## A table of formation energy and band gap for crystals of 5 elements

The table below lists the formation energy and band gap of 10 crystals of 5 elements, all calculated with optPBE-vdW in VASP.

| crystal | formation energy (eV/atom) | band gap (eV) |
|---|---|---|
| CuAgHgSiSe4 (I-4) | -0.2362 | 0.00 |
| ZnCuAgSiSe4 (I-4) | -0.3566 | 0.15 |
| H2C6S2I2O (P-1) | -0.0163 | 0.00 |
| ZnAgAuGeTe4 (P2) | -0.1324 | 0.00 |
| MgCuAgSiSe4 (I-4) | -0.5179 | 0.56 |
| ZnAgAuGeTe4 (I-4) | -0.1341 | 0.00 |
| Cs4Ca4SbAs2P (I4mm) | -0.9327 | 1.57 |
| Au2C2SN2O (Pm) | 0.0199 | 1.78 |
| Ag2C2SN2O (Pm) | -0.0765 | 2.04 |
| Zn4AlGaAg2Se8 (Amm2) | -0.6236 | 0.72 |

In this table we could not see any clear relation between the band gap and the formation energy.